Crystals that contain indium: calculated mean nearest-neighbour distance and density

For 11 crystals that contain indium we calculated the mean nearest-neighbour distance and density with PET-OMAD-S+D3(BJ), using UPET 0.3.1, and the results are collected in the table below. The mean atomic mass listed in the table is taken from the formula rather than from the calculations.

| crystal | mean nearest-neighbour distance (Å) | mean atomic mass (u) | density (g/cm³) |
|---|---|---|---|
| GaInO3 (R3c) | 1.9702 | 46.5 | 7.105 |
| Y2Sc2AlInN6 (P2/m) | 2.2450 | 41.1 | 5.790 |
| GaIn3As4 (P-43m) | 2.5117 | 89.2 | 5.704 |
| Sc4AlInN6 (C2/m) | 2.1586 | 33.8 | 5.263 |
| AlInSbAs (Ima2) | 2.5467 | 84.6 | 5.101 |
| Na2In3AgS6 (C2/m) | 2.6336 | 57.6 | 4.959 |
| In2S3 (R-3) | 2.5530 | 65.2 | 4.916 |
| AlInAs2 (R3m) | 2.4765 | 72.9 | 4.901 |
| Al2In2SbAs2P (Pm) | 2.4615 | 73.3 | 4.826 |
| Sc3InO6 (Pm) | 2.0377 | 34.6 | 4.711 |
| Mg2Al3InO8 (Cm) | 1.9006 | 26.6 | 4.288 |

The mean atomic mass tends to follow the mean nearest-neighbour distance, being higher for most crystals whose mean nearest-neighbour distance is larger. Na2In3AgS6 and GaIn3As4 go against this tendency: with a mean nearest-neighbour distance of 2.6336 Å, Na2In3AgS6 exceeds GaIn3As4 (2.5117 Å) in this respect, yet its mean atomic mass, 57.6 u, is lower than that of GaIn3As4, 89.2 u. The comparison of Sc4AlInN6 and GaInO3 does not fit the tendency either, since Sc4AlInN6 has the larger mean nearest-neighbour distance, 2.1586 Å against 1.9702 Å, while its mean atomic mass is lower, 33.8 u against 46.5 u for GaInO3. Na2In3AgS6 stands out with the largest mean nearest-neighbour distance, 2.6336 Å, whereas the smallest value, 1.9006 Å, is found for Mg2Al3InO8.

Calculations of this kind leave open whether every crystal here can be made, and some of them exist only on paper.